# Bulk modulus and longitudinal speed of sound in crystals of space group Pnma from calculations

The table below gives the bulk modulus and longitudinal speed of sound for 9 crystals of space group Pnma. All numbers come from SevenNet-l3i5 calculations run in SevenNet.

```
crystal  bulk modulus (GPa)  longitudinal speed of sound (km/s)
CoAs                  154.7                               5.168
HfSnO3                114.5                               4.997
NbReP                 283.4                               5.508
Na2HIO                 11.2                               2.634
HfTaSi                150.7                               4.352
BaSO3                  41.3                               3.934
ZrSi                  134.5                               6.389
CuAsO                  61.5                               3.799
MgGeO3                186.1                               8.056
```

Crystals with a higher longitudinal speed of sound tend to have a higher bulk modulus as well. This is a general trend and not a strict rule. Comparing ZrSi and CoAs shows an exception. The longitudinal speed of sound is higher for ZrSi (6.389 km/s) than for CoAs (5.168 km/s). The bulk modulus, however, is lower for ZrSi (134.5 GPa) than for CoAs (154.7 GPa). The longitudinal speed of sound ranges from 2.634 km/s for Na2HIO to 8.056 km/s for MgGeO3.